### Point defects in crystals that contain cobalt: calculated density of states near the Fermi level and maximum atomic spin moment

Listed below are density of states near the Fermi level and maximum atomic spin moment for 9 point defects in crystals that contain cobalt. None of the values is measured, since all come from PBE calculations in CP2K 2026.2. All calculations start from structures that had been relaxed with PBEsol.

| crystal | crystal structure | defect | DOS within 0.4 eV of the Fermi level (states/eV per atom) | max. spin moment of an atom (μB) |
|---|---|---|---|---|
| Fe2Co3Ni3 | P-4m2 | 16.7% Li | 0.82 | 2.767 |
| CoB | Pnma | 25% Fe | 0.52 | 1.103 |
| Al4CoCu2Ir | P4mm | 12.5% Ge | 0.33 | 0.620 |
| Co3PtSi4 | R3 | 25% Ni | 0.84 | 0.578 |
| FeCo2Ni | P4/mmm | 25% Al | 0.96 | 2.713 |
| ZrTiCoSi2 | I-4m2 | Hf-doped, cell of 25 atoms | 0.77 | 0.772 |
| Fe3CoB4 | Amm2 | C interstitial, cell of 25 atoms | 0.57 | 1.010 |
| SrCo2As2 | I4/mmm | As vacancy, cell of 24 atoms | 0.78 | 0.380 |
| Al3CoNiIr | P4mm | 8.33% Ge | 0.36 | 0.641 |

Within this table, the density of states near the Fermi level and the maximum atomic spin moment show no evident correlation. A mean maximum atomic spin moment of 2.163 μB is found for the 3 crystals that contain iron. The other crystals give a mean of 0.682 μB. The maximum atomic spin moment ranges from 0.380 μB for the As vacancy in SrCo2As2 to 2.767 μB for Fe2Co3Ni3 with 16.7% Li.